For 9 crystals of space group P4/mmm, the degree of spin polarisation near the Fermi level and net spin moment per atom were calculated at the r2SCAN level using the unnamed plane-wave code. The results are collected in the following table. The crystal structures were relaxed beforehand with PBEsol.

| crystal | degree of spin polarisation (%) | net moment per atom (μB) |
|---|---|---|
| CdCoPb2O4 | 75.70 | 0.25 |
| Fe6CuPt | 70.23 | 2.14 |
| Fe6AuPt | 72.75 | 2.19 |
| Ba2MnFeO6 | 82.06 | 0.70 |
| Al2Co6C | 14.36 | 0.64 |
| Fe6AgPt | 73.22 | 2.18 |
| ZnCoPb2O4 | 53.74 | 0.31 |
| Sr2RuPbO6 | 74.61 | 0.25 |
| BaCaRu2O6 | 68.91 | 0.41 |

- The series Fe6CuPt 2.14 μB, Fe6AgPt 2.18 μB, Fe6AuPt 2.19 μB varies only one element down a group of the periodic table. The net spin moment per atom rises at every step.
- Plotting the degree of spin polarisation near the Fermi level against the net spin moment per atom for these entries gives no recognizable trend.
- The 3 crystals that contain platinum have a mean net spin moment per atom of 2.17 μB. The others have a mean of 0.43 μB.